The table lists 7 films that contain nitrogen with their density of states near the Fermi level and work function, all calculated with optB88-vdW in SIESTA 5.4.2. The crystal structures were relaxed beforehand with r2SCAN, a different method from the one used for these values.

```
crystal,crystal structure,film,DOS within 0.2 eV of the Fermi level (states/eV per atom),work function (eV)
ZrN(001),rock salt,20.5 Å,0.35,2.2
HfTiCrN3(010),Imm2,4.3 Å,0.37,3.2
HfTi2CN2(10-10),P-3m1,8.0 Å,0.41,3.8
ZrTi4N5(001),Immm,22.8 Å,0.46,2.9
TaMoN(101),P4/nmm,8.6 Å,0.55,4.4
Nb2Cr2CN(110),P4mm,6.4 Å,0.61,4.0
Zr3N2(0001),R-3c,5.2 Å,1.06,4.2
```

Of the crystals in the table, Zr3N2(0001) has the highest density of states near the Fermi level, 1.06 states/eV per atom, and ZrN(001) the lowest, 0.35 states/eV per atom. Crystals with a larger work function mostly have a higher density of states near the Fermi level as well, though not in every case. HfTiCrN3(010) and ZrTi4N5(001) go the other way. Although the work function of HfTiCrN3(010) is larger (3.2 eV versus 2.9 eV), its density of states near the Fermi level of 0.37 states/eV per atom is lower than the 0.46 states/eV per atom found for ZrTi4N5(001). Averaged over the 3 crystals that contain titanium, the density of states near the Fermi level is 0.41 states/eV per atom. Over the rest it is 0.64 states/eV per atom.